## Results for crystals that contain mercury: minimum optical phonon frequency, maximum zone-centre phonon frequency without LO shift and density

The table lists minimum optical phonon frequency, maximum zone-centre phonon frequency without LO shift and density for 8 crystals that contain mercury, calculated with rVV10 in the unnamed plane-wave code.

| crystal | min. optical phonon at Γ (cm⁻¹) | max. phonon at Γ, no LO shift (cm⁻¹) | density (g/cm³) |
|---|---|---|---|
| HgPb3O4 (P4/mmm) | -174.90 | 362.67 | 10.386 |
| InHgB2C2 (P-3m1) | -88.78 | 762.81 | 7.527 |
| HgH4C3I2N (P-1) | 15.44 | 3066.14 | 4.371 |
| HgSe (P3_221) | 29.17 | 199.06 | 8.424 |
| Hg2SeS (P4/mmm) | 35.11 | 188.95 | 9.027 |
| HgSnS2 (Pm) | 35.14 | 190.13 | 6.739 |
| HgO (C2/c) | 54.50 | 522.06 | 10.521 |
| HgSnTeSe (R3m) | 57.39 | 116.08 | 7.548 |

Of all entries, HgO shows the highest density (10.521 g/cm³) and HgH4C3I2N the lowest (4.371 g/cm³). In this table, maximum zone-centre phonon frequency without LO shift and density appear unrelated. The phonon table lists imaginary frequencies as negative numbers. Any such entry indicates that the structure, in this form, is not stable.